The table below lists the band gap and volume per atom of 16 crystals that contain indium, calculated with HISS in the unnamed code. The column for mean atomic mass requires no calculation of the kind described above. It is determined by the formula.

| crystal | structure | band gap (eV) | mean atomic mass (u) | volume per atom (Å³) |
|---|---|---|---|---|
| GaIn6Sb7 | R3 | 0.764 | 115.07 | 33.432 |
| In2BiAs | P-4m2 | 0.000 | 128.39 | 32.439 |
| InPd5 | P-62m | 0.000 | 107.82 | 15.608 |
| ScIn3C3 | P6_3/mmc | 1.591 | 60.78 | 15.059 |
| GaIn6As7 | R3 | 0.919 | 91.65 | 27.031 |
| In6BSb7 | R3 | 0.909 | 110.86 | 31.274 |
| GaIn6P7 | R3 | 2.045 | 69.68 | 24.383 |
| InAg5 | P-62m | 0.000 | 109.03 | 18.266 |
| AlIn6Sb7 | R3 | 1.000 | 112.02 | 33.519 |
| InAs | zinc blende | 0.805 | 94.87 | 27.871 |
| AlGa4InN6 | Cmmm | 2.092 | 42.06 | 9.555 |
| YIn3C3 | P6_3/mmc | 1.595 | 67.06 | 15.904 |
| Li2InSbSe4 | I-4m2 | 0.000 | 70.79 | 21.974 |
| LiInSe2 | I4_1/amd | 1.529 | 69.93 | 21.722 |
| LuIn3C3 | P6_3/mmc | 1.525 | 79.35 | 15.614 |
| InCu5 | P-62m | 0.000 | 72.09 | 13.431 |

On the whole, the band gap is smaller where the mean atomic mass is higher, though the tendency is not strict. AlIn6Sb7 and Li2InSbSe4 run against this tendency. AlIn6Sb7 has the higher mean atomic mass of the two (112.02 u against 70.79 u), yet its band gap is larger (1.000 eV against 0.000 eV). Along GaIn6P7 2.045 eV, GaIn6As7 0.919 eV, GaIn6Sb7 0.764 eV, where a single element moves down its group, each step brings a smaller value of the band gap.